Below are the distance to the site's neighbours, change in volume per atom and maximum gap near the Fermi level for 11 point defects in crystals that contain tellurium. All values were calculated with PBEsol using the unnamed code.

```
crystal,crystal structure,defect,mean distance to neighbours (Å),change in volume (%),max. gap near the Fermi level (eV)
AlAgTe2,I-42d,"P-doped, cell of 32 atoms",2.368,-2.3,1.1
Zn6TeSe3S2,P2,"P-doped, cell of 24 atoms",2.331,-1.5,0.3
Zn2CdTe3,P6_3mc,"Cu-doped, cell of 36 atoms",2.567,-1.1,0.7
SrGa2Te2Se2,Cccm,"Cl-doped, cell of 28 atoms",2.827,-0.5,1.0
Zn6Te3SeS2,P31m,"Li-doped, cell of 36 atoms",2.555,-0.3,0.6
GaCuTe2,I-42d,"Al-doped, cell of 40 atoms",2.637,0.1,0.4
Ge4Sn2Te3Se3,Cm,"Bi-doped, cell of 36 atoms",3.057,0.1,0.2
Pb2TeSe,P-1,"Sb-doped, cell of 32 atoms",3.118,0.3,0.3
ZnCdTeSe,Cm,8.33% Al,2.585,0.8,0.2
ZnTe,zinc blende,6.25% Ga,2.749,1.4,0.9
Zn5TeSe4,I-4m2,10% Sb,2.896,4.2,0.4
```

For the change in volume per atom, the extremes are Zn5TeSe4 with 10% Sb at 4.2 % and P-doped AlAgTe2 at −2.3 %. In most cases, a crystal with a larger change in volume per atom also has a larger distance to the site's neighbours. Against this tendency, ZnCdTeSe with 8.33% Al has a larger change in volume per atom than Cl-doped SrGa2Te2Se2 (0.8 % against −0.5 %) and still a smaller distance to the site's neighbours (2.585 Å against 2.827 Å).